In this exercise we work with 10 crystals of space group P4mm, whose density, mean nearest-neighbour distance and net spin moment per atom were computed at the PBE level in VASP 6.6.1. Only the mean atomic mass was obtained without calculation, simply from the formula.

| crystal | mean atomic mass (u) | density (g/cm³) | mean nearest-neighbour distance (Å) | net moment per atom (μB) |
|---|---|---|---|---|
| Fe4AsP | 55 | 7.54 | 2.28 | 0.00 |
| Al2CoNi2Pt | 71 | 9.47 | 2.48 | 0.24 |
| FeCo2Ni4Pt | 75 | 10.74 | 2.51 | 1.14 |
| MnFeNi9Pt | 70 | 9.95 | 2.51 | 1.02 |
| AlCoRuGe | 65 | 8.36 | 2.54 | 0.10 |
| Al7Co2Cu3Ru2 | 50 | 6.40 | 2.54 | 0.02 |
| Al3CoPtRh | 73 | 9.08 | 2.56 | 0.13 |
| EuPd2AsP | 94 | 8.34 | 2.60 | 1.36 |
| ZnFeNiSn | 75 | 8.54 | 2.60 | 0.61 |
| Fe2Pd3Pt3 | 127 | 14.25 | 2.75 | 1.08 |

If the rows are compared pairwise, the one with the higher mean atomic mass usually also has the larger net spin moment per atom. Al3CoPtRh runs against this trend. Its mean atomic mass is higher than that of MnFeNi9Pt (73 u against 70 u), yet its net spin moment per atom is smaller (0.13 μB against 1.02 μB). Among the crystals, 4 contain aluminium. Their mean net spin moment per atom is 0.12 μB, while that of the others is 0.87 μB. For Al2CoNi2Pt the mean atomic mass is 71 u, for MnFeNi9Pt it is 70 u, nearly equal. Their net spin moment per atom, however, is 0.24 μB and 1.02 μB respectively. The net spin moment per atom ranges from 0.00 μB for Fe4AsP up to 1.36 μB for EuPd2AsP.